### Crystals of space group Cmmm that contain cobalt compared by volume per atom, bulk modulus and shear modulus

For 12 crystals of space group Cmmm that contain cobalt the table gives volume per atom, bulk modulus and shear modulus. The numbers were calculated with PET-OMat-S, run in UPET.

| crystal | volume per atom (Å³) | bulk modulus (GPa) | shear modulus (GPa) |
|---|---|---|---|
| TiTa2Co9 | 11.822 | 219.9 | 112.3 |
| TiNb2Co9 | 11.871 | 202.7 | 106.5 |
| HfVCo4Si4 | 12.949 | 182.8 | 84.7 |
| CoNiPdPt | 13.380 | 180.2 | 69.7 |
| FeCoNi2 | 11.023 | 177.8 | 85.8 |
| Fe4Co3Pt | 12.162 | 171.5 | 56.0 |
| Co2NiRuSi8 | 13.616 | 159.9 | 43.8 |
| CdCo6Hg2Si3 | 12.985 | 153.7 | 67.9 |
| MnFe14Co | 11.386 | 144.2 | 83.6 |
| FeCoPd2 | 13.557 | 130.6 | 75.4 |
| ZnCoF4 | 12.152 | 98.0 | 34.0 |
| CaCoF4 | 14.153 | 79.1 | 28.8 |

- Looking at shear modulus, the range runs from 28.8 GPa for CaCoF4 up to 112.3 GPa for TiTa2Co9.
- Sort by shear modulus and the bulk modulus mostly climbs along, though a few crystals step out of line.
- Take MnFe14Co and Fe4Co3Pt: the shear modulus is higher for MnFe14Co (83.6 GPa against 56.0 GPa), but the bulk modulus is lower (144.2 GPa against 171.5 GPa).
- FeCoPd2 and Co2NiRuSi8 likewise go against the tendency. Although FeCoPd2 has a higher shear modulus than Co2NiRuSi8 (75.4 GPa and 43.8 GPa), the bulk modulus of FeCoPd2 is lower (130.6 GPa and 159.9 GPa).